This table lists the minimum direct gaps of 8 crystals that contain molybdenum, calculated with RPBE in GPAW. The crystal structures were relaxed beforehand with PBE+D3(BJ). Mean atomic masses are derived from the formulas and do not depend on the calculations.

| crystal | mean atomic mass (u) | minimum direct gap (eV) |
|---|---|---|
| MoS2 (R3m) | 53.36 | 1.746 |
| W3MoSe5S3 (Cm) | 94.88 | 1.272 |
| W2Mo2Se3S5 (P3m1) | 79.73 | 1.064 |
| Mo2TeS3 (P3m1) | 69.28 | 0.933 |
| MoS2 (P6_3/mmc) | 53.36 | 1.683 |
| MoTeSe (P-3m1) | 100.84 | 1.264 |
| WMoO4 (Cm) | 57.30 | 1.376 |
| MoSeS (R3m) | 68.99 | 1.646 |

Values of the minimum direct gap lie between 0.933 eV, for Mo2TeS3, and 1.746 eV, for MoS2 (R3m). As a tendency, the mean atomic mass is lower for crystals whose minimum direct gap is larger. One case that departs from this is W3MoSe5S3, whose minimum direct gap of 1.272 eV exceeds the 0.933 eV of Mo2TeS3, while its mean atomic mass of 94.88 u is higher than the 69.28 u of Mo2TeS3.